For 10 crystals of two elements, the density of states near the Fermi level and Fermi velocity were calculated with WC, using FLEUR MaX-R8.1, and are collected in the table that follows. All structures entered the calculations in the form obtained from an earlier relaxation with PBEsol. The mean atomic mass requires no calculation of the kind described above, since it is fixed by the formula.

| crystal | mean atomic mass (u) | DOS within 0.2 eV of the Fermi level (states/eV per atom) | mean Fermi velocity (×10⁵ m/s) |
|---|---|---|---|
| SnS (NiAs type) | 75 | 0.202 | 6.5 |
| TaC2 (P6/mmm) | 68 | 0.451 | 7.7 |
| MoP (I4_1md) | 63 | 0.594 | 4.1 |
| FeCo3 (R-3m) | 58 | 1.140 | 2.9 |
| MgIn (P4/mmm) | 70 | 0.394 | 12.9 |
| PtRu3 (Pmmm) | 125 | 1.017 | 4.8 |
| CuRu (P4/mmm) | 82 | 1.334 | 3.9 |
| LaAg (CsCl type) | 123 | 1.059 | 4.7 |
| NbP (rock salt) | 62 | 0.731 | 6.8 |
| NbH (I4/mmm) | 47 | 0.533 | 4.7 |

The highest Fermi velocity in the table belongs to MgIn (12.9 ×10⁵ m/s), the lowest to FeCo3 (2.9 ×10⁵ m/s). A higher density of states near the Fermi level is generally accompanied by a lower Fermi velocity in this table.

Consider, as a counterexample, TaC2 and SnS. The density of states near the Fermi level is 0.451 states/eV per atom for TaC2 and 0.202 states/eV per atom for SnS, whereas the Fermi velocity is 7.7 ×10⁵ m/s and 6.5 ×10⁵ m/s, so the Fermi velocity of TaC2 is higher despite its higher density of states near the Fermi level. PtRu3 and MoP provide another counterexample. With 1.017 states/eV per atom against 0.594 states/eV per atom, PtRu3 has the higher density of states near the Fermi level of the two, but its Fermi velocity, 4.8 ×10⁵ m/s, is higher than the value of 4.1 ×10⁵ m/s for MoP.